## Calculated mean nearest-neighbour distance, density of states near the Fermi level and work function of films with (001) faces

The table lists the mean nearest-neighbour distance, density of states near the Fermi level and work function of 11 films with (001) faces, calculated with LDA in CP2K 2026.2.

| crystal | crystal structure | film | mean nearest-neighbour distance (Å) | DOS within 0.2 eV of the Fermi level (states/eV per atom) | work function (eV) |
|---|---|---|---|---|---|
| ZrN(001) | rock salt | 9.2 Å | 2.191 | 0.43 | 2.559 |
| TiN(001) | rock salt | 6.4 Å | 2.027 | 0.38 | 3.203 |
| AlNi3Si2(001) | – | 8 Å, Al at the surface | 2.243 | 0.43 | 4.015 |
| TiSi2(001) | Fddd | 6.4 Å | 2.508 | 0.87 | 4.017 |
| LaC2(001) | I4/mmm | 9.8 Å | 1.696 | 0.37 | 4.388 |
| Ni3Sn2Bi2(001) | C2/m | 15.6 Å | 2.558 | 0.52 | 4.427 |
| Ni3Si2Ge(001) | – | 8 Å, Ge at the surface | 2.256 | 0.41 | 4.481 |
| MoSiGe(001) | – | 8 Å, Ge at the surface | 2.564 | 0.58 | 4.497 |
| MoSi2(001) | – | 8 Å, Si at the surface | 2.495 | 0.47 | 4.640 |
| Co3Ni2Si10(001) | C2/m | 8.0 Å | 2.267 | 0.49 | 5.212 |
| CuS2(001) | Pa-3 | 5.7 Å | 2.143 | 0.83 | 5.377 |

Of the crystals listed, TiSi2(001) has the highest density of states near the Fermi level (0.87 states/eV per atom) and LaC2(001) the lowest (0.37 states/eV per atom). Crystals with a larger mean nearest-neighbour distance generally have a higher density of states near the Fermi level as well, though not without exception. Compare MoSi2(001) and CuS2(001): the mean nearest-neighbour distance is larger for MoSi2(001) (2.495 Å as opposed to 2.143 Å), yet the density of states near the Fermi level of MoSi2(001) is lower, at 0.47 states/eV per atom against 0.83 states/eV per atom. MoSiGe(001) and TiSi2(001) also run against the trend: MoSiGe(001) has the larger mean nearest-neighbour distance (2.564 Å against 2.508 Å), yet its density of states near the Fermi level of 0.58 states/eV per atom is lower than that of TiSi2(001) (0.87 states/eV per atom). TiSi2(001) and MoSi2(001) are well matched in mean nearest-neighbour distance (2.508 Å, 2.495 Å) yet far apart in density of states near the Fermi level (0.87 states/eV per atom, 0.47 states/eV per atom).